## Calculated effective hole mass, minimum direct gap and effective electron mass of crystals that contain antimony

Calculated values of effective hole mass, minimum direct gap and effective electron mass are reported here for 12 crystals that contain antimony. They were obtained with VASP at the LAK level. The atomic positions and cell parameters used were those obtained from a previous r2SCAN relaxation. We note that the mean atomic mass follows from the composition and was not computed. It should be borne in mind that these calculations give no indication of whether every crystal listed can be synthesised. Some are known only as hypothetical structures.

```
crystal,hole mass (mₑ),mean atomic mass (u),minimum direct gap (eV),electron mass (mₑ)
GaInSb2 (Pmn2_1),0.1,107,0.3,0.022
AlGa4Sb5 (R3m),0.1,91,0.7,0.048
GaAlSb2 (Cm),0.2,85,0.9,0.132
AlGaSbAs (Cm),0.2,73,0.5,0.100
Al5InSb4As2 (P3m1),0.2,74,1.0,0.136
B5Sb3As2 (Imm2),0.2,57,1.2,0.308
Al4Sb3As (Amm2),0.2,69,1.1,0.179
Al3InSb2P2 (R3m),0.3,63,1.2,0.199
K2AgSbBr6 (Fm-3m),0.3,79,2.4,0.290
Rb2AgSbBr6 (Fm-3m),0.3,88,2.4,0.290
SnSbPS6 (R3),0.6,52,1.0,0.405
AlGaSb4N6 (Cm),1.8,56,1.6,1.008
```

As a rule, though not in every case, the effective hole mass is larger for crystals whose effective electron mass is larger. B5Sb3As2 and Al3InSb2P2 provide a counterexample. The effective electron mass of B5Sb3As2 is larger (0.308 mₑ against 0.199 mₑ), but the effective hole mass of B5Sb3As2 is smaller (0.2 mₑ against 0.3 mₑ). Across the table, the effective electron mass is largest for AlGaSb4N6 (1.008 mₑ) and smallest for GaInSb2 (0.022 mₑ).